We calculated the formation energy, elastic constant C44 and elastic constant C12 of 13 crystals that contain lithium. The method was PET-OMAD-S, and the program was UPET 0.3.1. The mean atomic mass is not a calculated result. It follows directly from the chemical formula.

```
crystal,formation energy (eV/atom),C44 (GPa),C12 (GPa),mean atomic mass (u)
LiCd2Ru (Heusler),0.09,67.11,93.60,83.2
LiCuRhBi (F-43m),-0.08,28.82,106.55,95.6
Li2Pb5 (P4/mbm),-0.12,7.35,53.60,150.0
Ca2LiGe (F-43m),-0.21,2.58,26.11,39.9
LiCdSn (P6_3/mmc),-0.22,9.46,56.84,79.4
NaLiPdH4 (I-4m2),-0.28,6.72,19.62,20.1
Li2Ga2HgAs (P3m1),-0.29,19.60,57.48,71.5
LiAuSn2 (P-3m1),-0.31,21.28,46.08,110.3
Li9Ge4 (P6_3/mmc),-0.36,20.40,29.03,27.2
Li4In2CdPd (R3m),-0.40,16.75,36.85,59.5
Li2GaPd (F-43m),-0.54,49.78,65.29,47.5
LiHfPd2 (Heusler),-0.63,37.56,122.61,99.6
NaLiAl2Se4 (P4/mmm),-0.72,29.20,29.62,50.0
```

Sorting by elastic constant C44 roughly sorts the crystals by elastic constant C12 as well. Where the elastic constant C44 is higher, the elastic constant C12 is usually higher. The trend does not hold for Li9Ge4 and Li2Pb5. Li9Ge4 has a higher elastic constant C44 than Li2Pb5 (20.40 GPa and 7.35 GPa). Its elastic constant C12 of 29.03 GPa is still lower than the 53.60 GPa of Li2Pb5. Compare LiCuRhBi and NaLiAl2Se4. Their elastic constants C44 are 28.82 GPa and 29.20 GPa, nearly equal. Their elastic constants C12 are 106.55 GPa and 29.62 GPa, clearly different.